# Zinc-doped crystals: calculated change in volume per atom, substitution energy and distance to the site's neighbours

Collected here are the change in volume per atom, substitution energy and distance to the site's neighbours of 10 zinc-doped crystals. None of the values is taken from experiment, since each was obtained in a PET-OMat-S calculation with UPET.

| crystal | crystal structure | defect | change in volume (%) | substitution energy (eV) | mean distance to neighbours (Å) |
|---|---|---|---|---|---|
| Pt4SiGe | C2/m | Zn-doped, cell of 24 atoms | 0.19 | 0.9 | 2.56 |
| Ga3InP4 | Amm2 | Zn-doped, cell of 32 atoms | -1.74 | 0.0 | 2.36 |
| AgInTe2 | I-42d | Zn-doped, cell of 32 atoms | -1.72 | 0.2 | 2.68 |
| GaAlP2 | I-42d | Zn-doped, cell of 32 atoms | 0.03 | 1.1 | 2.38 |
| Al2GaInO6 | Cm | Zn-doped, cell of 30 atoms | 2.87 | 5.2 | 2.19 |
| AlGa5As5P | Pm | Zn-doped, cell of 24 atoms | -0.28 | 0.5 | 2.45 |
| Fe3CoNi2 | Pmmm | Zn-doped, cell of 36 atoms | 0.69 | 0.1 | 2.55 |
| Zr2Si | I4/mcm | Zn-doped, cell of 24 atoms | 0.47 | 1.9 | 2.82 |
| HfMo2 | cubic Laves | Zn-doped, cell of 24 atoms | -0.50 | 0.4 | 2.69 |
| Sc3In2N5 | C2/m | Zn-doped, cell of 30 atoms | -1.19 | 0.5 | 2.32 |

No evident connection between the distance to the site's neighbours and the substitution energy can be read from the table. Splitting the table into the 4 crystals that contain gallium and the rest, we obtain mean distance to the site's neighbours values of 2.34 Å and 2.60 Å, respectively. The distance to the site's neighbours of Zn-doped Zr2Si, 2.82 Å, is the largest in the set, whereas that of Zn-doped Al2GaInO6, 2.19 Å, is the smallest.

All defects considered are neutral, with energies given for atoms exchanged with the pure elements.